Results for crystals that contain tungsten: density, elastic constant C13, elastic constant C12 and elastic constant C11

For this part of the work we calculated the density, elastic constant C13, elastic constant C12 and elastic constant C11 of 12 crystals that contain tungsten, using SevenNet-0 as implemented in SevenNet, and the results are collected in the table below.

| crystal | structure | density (g/cm³) | C13 (GPa) | C12 (GPa) | C11 (GPa) |
|---|---|---|---|---|---|
| WMoO6 | P4/mmm | 5.4 | 43.7 | 47 | 560 |
| NaNbWO6 | R3 | 5.5 | 54.1 | 64 | 140 |
| K2TiWO6 | P4/mmm | 5.3 | 66.6 | 81 | 382 |
| MnFe4W | P6_3mc | 10.8 | 130.5 | 141 | 305 |
| WSiGe | I4mm | 10.9 | 146.2 | 147 | 221 |
| TiNb2Co8W | P3m1 | 9.9 | 165.0 | 179 | 303 |
| CrWMo2N4 | P-3m1 | 10.2 | 185.2 | 293 | 443 |
| Nb4WMo5 | P4/mmm | 10.2 | 196.9 | 207 | 283 |
| V2W3C5 | P-6m2 | 11.8 | 199.4 | 243 | 431 |
| TaWCN | P-6m2 | 14.7 | 203.4 | 278 | 486 |
| CoPtW8Si2 | P422 | 16.5 | 209.4 | 294 | 350 |
| TiWN | P3m1 | 11.4 | 217.8 | 173 | 417 |

In most cases, the crystals whose elastic constant C13 is higher are also those whose density is higher. This tendency does not hold everywhere. Nb4WMo5 has a higher elastic constant C13 than WSiGe (196.9 GPa against 146.2 GPa), yet its density of 10.2 g/cm³ is lower than the 10.9 g/cm³ of WSiGe. For the rest of the table the mean density is 11.8 g/cm³, whereas for the 3 crystals that contain oxygen it is 5.4 g/cm³.